Results for crystals of two elements: formation energy, density, transverse speed of sound and shear modulus

This table holds calculated formation energy, density, transverse speed of sound and shear modulus for 13 crystals of two elements. The method was rVV10, run in the unnamed code.

```
crystal           formation energy (eV/atom)  density (g/cm³)  transverse speed of sound (km/s)  shear modulus (GPa)
PdSe2 (Pa-3)                           −0.24              6.9                              1.57                16.96
Te5Se (C2)                              0.00              5.8                              1.63                15.41
TeSe5 (C2)                              0.00              5.1                              1.67                14.29
ZrTe2 (Pa-3)                           −0.58              6.1                              1.91                22.31
WTe2 (Pa-3)                             0.47              9.4                              2.15                43.54
ZrSe2 (P2_1/c)                         −1.23              5.7                              2.21                27.78
ZrSe2 (Pca2_1)                         −1.20              5.7                              2.31                30.69
ZrSe2 (I4_1/amd)                       −1.17              5.1                              2.39                29.21
GeSe (NiAs type)                       −0.19              5.2                              2.40                29.88
Sc2Se3 (Pnma)                          −1.59              5.0                              2.65                35.07
MoSe2 (Pa-3)                           −0.15              6.6                              2.71                48.17
BP (zinc blende)                       −0.43              2.9                              7.45               161.95
BN (wurtzite)                          −1.21              3.4                             10.51               376.80
```

The transverse speed of sound ranges from 1.57 km/s for PdSe2 to 10.51 km/s for BN. The shear modulus tends to follow the transverse speed of sound. It is mostly higher where the transverse speed of sound is higher. ZrSe2 (I4_1/amd) is an exception. Its transverse speed of sound is higher than that of WTe2, 2.39 km/s against 2.15 km/s. Yet its shear modulus is lower, 29.21 GPa against 43.54 GPa. The tendency fails for TeSe5 and PdSe2 too. With 1.67 km/s against 1.57 km/s, TeSe5 has the higher transverse speed of sound. Its shear modulus, 14.29 GPa, is lower than the 16.96 GPa found for PdSe2. 9 crystals in the table contain selenium. Their mean transverse speed of sound is 2.17 km/s. The others average 5.50 km/s.